### Crystals of four elements: calculated elastic constant C33, maximum zone-centre phonon frequency without LO shift and minimum optical phonon frequency

For 8 crystals of four elements, the table gives the elastic constant C33, maximum zone-centre phonon frequency without LO shift and minimum optical phonon frequency. These values come from calculations with PET-OMat-S, carried out in UPET.

```
crystal,structure,C33 (GPa),"max. phonon at Γ, no LO shift (cm⁻¹)",min. optical phonon at Γ (cm⁻¹)
ZnCd2Hg3Te6,P3m1,63.19,168.10,16.84
Al2Ga3BiAs4,R3m,107.61,340.44,29.08
Zn2AuPtGe2,R3m,114.33,166.14,32.93
Mn2NiPdSb2,R3m,169.75,220.84,76.51
Co3Sn2SeS,R3m,182.84,414.20,96.25
CdW6PbSe6,P-6,239.93,229.28,32.14
TiNbInC,P-6m2,247.13,637.49,64.57
Ti2Fe4SnC,P4/mmm,262.60,364.91,-268.62
```

Of all the crystals listed, TiNbInC has the highest maximum zone-centre phonon frequency without LO shift (637.49 cm⁻¹) and Zn2AuPtGe2 the lowest (166.14 cm⁻¹). On the whole, crystals with a higher elastic constant C33 also have a higher maximum zone-centre phonon frequency without LO shift, though the pattern is not without exceptions. The tendency does not always hold. For Mn2NiPdSb2 the elastic constant C33 is 169.75 GPa, for Al2Ga3BiAs4 it is 107.61 GPa. The maximum zone-centre phonon frequency without LO shift of Mn2NiPdSb2 is 220.84 cm⁻¹, which is lower than the 340.44 cm⁻¹ of Al2Ga3BiAs4. The negative entries here are not frequencies below zero in any physical sense. They mark imaginary frequencies, which show that this form of the structure is unstable.